**Crystals of four elements compared by Debye temperature, minimum optical phonon frequency and bulk modulus**

I ran MACE-MPA-0 calculations in MACE for 11 crystals of four elements, and the table collects the resulting Debye temperature, minimum optical phonon frequency and bulk modulus.

```
crystal      structure  elastic Debye temperature (K)  min. optical phonon at Γ (cm⁻¹)  bulk modulus (GPa)
EuSnSO2         P4/mmm                            364                             -161               91.74
NbCoCuAg          Pmmm                            281                              -57              148.87
Hg8Te3Se2S3         Pm                            143                               18               39.46
Zn4AlInO7     P6_3/mmc                            442                               26              143.90
RbHf2GaO6       P4/mmm                            449                               35              138.83
MgAgAsS3            Cc                            228                               43               34.81
Sc4GaIn3N8          Pm                            582                               59              173.85
ZrHf2CrN4         Pmm2                            486                               85              237.08
ScAlBi2O6          R-3                            413                               89               99.56
Mg4HfSnO8         C2/m                            527                               95              137.44
MgScGaO4          Imma                            609                              112              155.09
```

Of all the crystals in the table, MgScGaO4 has the highest minimum optical phonon frequency, 112 cm⁻¹. The lowest minimum optical phonon frequency, -161 cm⁻¹, belongs to EuSnSO2. The minimum optical phonon frequency and the Debye temperature largely move in step: the higher the one, the higher the other, as a rule. The tendency does not hold for Hg8Te3Se2S3 compared with EuSnSO2. Although the minimum optical phonon frequency of Hg8Te3Se2S3 is higher (18 cm⁻¹ against -161 cm⁻¹), its Debye temperature, 143 K, is lower than the 364 K of EuSnSO2. If I separate the 3 crystals that contain sulfur from the others, their mean minimum optical phonon frequency comes to -33 cm⁻¹, compared with 56 cm⁻¹. I list imaginary frequencies as negative numbers in the table. Wherever one appears, the structure is not stable as it stands.